The table below gives the surface energy, work function and band gap for 17 films that contain boron. All values were obtained from r2SCAN calculations carried out in GPAW.

```
crystal       crystal structure    film  surface energy (J/m²)  work function (eV)  band gap (eV)
CaB6(110)                 Pm-3m   8.8 Å                    3.1                5.16           0.00
W2B(101)                 I4/mcm   5.4 Å                    3.5                4.23           0.00
V3B2(100)                P4/mbm  11.4 Å                    4.1                4.09           0.00
BSi2As(110)               I-42d   9.0 Å                    1.7                4.65           0.00
CoNiB2(001)              P2_1/m  16.0 Å                    2.4                4.61           0.00
RuB2(100)                  Pmmn   5.7 Å                    2.6                5.07           0.00
YNi2B2C(100)             I4/mmm   7.0 Å                    2.4                4.08           0.00
B3SbAs2(010)               Imm2   5.2 Å                    1.6                5.21           0.00
SrB6(311)                 Pm-3m   3.8 Å                    2.2                3.66           0.00
ZrB2(10-11)              P6/mmm   8.6 Å                    2.9                4.17           0.00
ZrBeB(11-20)              P-6m2   6.8 Å                    3.0                3.57           0.00
YB2(11-20)               P6/mmm   6.5 Å                    2.0                2.67           0.00
FeB2(100)                  Pnma   9.6 Å                    2.8                5.22           0.00
HfB2(11-20)              P6/mmm   4.7 Å                    3.6                4.26           0.00
TaB2(11-20)              P6/mmm   7.7 Å                    2.3                4.73           0.00
MoB2(10-11)              P6/mmm   6.1 Å                    1.1                4.74           0.00
MoB(001)                   Cmcm   6.1 Å                    3.6                4.23           0.00
```

No systematic correlation between the surface energy and the work function is apparent in these data. Values of the surface energy span the interval between 1.1 J/m², found for MoB2(10-11), and 4.1 J/m², found for V3B2(100).